For 15 crystals of the Cu3Au type, the table gives the volumes per atom. These are calculated values, obtained with r2SCAN in VASP. Note that the mean atomic mass comes from the formula alone, not from the calculations.

```
crystal  volume per atom (Å³)  mean atomic mass (u)
TaW3                     16.8                 183.1
CdAu3                    18.1                 175.8
ZnPt3                    14.8                 162.7
NiAu3                    15.8                 162.4
AlIr3                    14.1                 150.9
Co3Au                    12.7                  93.4
Ni3Pt                    11.9                  92.8
TiPd3                    14.8                  91.8
TiRh3                    14.0                  89.1
NiTc3                    13.2                  87.4
MgAg3                    17.5                  87.0
Ca3Pb                    32.1                  81.9
Co3Rh                    11.9                  69.9
ErAl3                    18.5                  62.1
Ca3Ag                    32.2                  57.0
```

Sorting the crystals by volume per atom does not put them in any recognizable order of mean atomic mass. With almost equal volume per atom (14.1 Å³ for AlIr3, 14.0 Å³ for TiRh3), these two still differ clearly in mean atomic mass: 150.9 u against 89.1 u.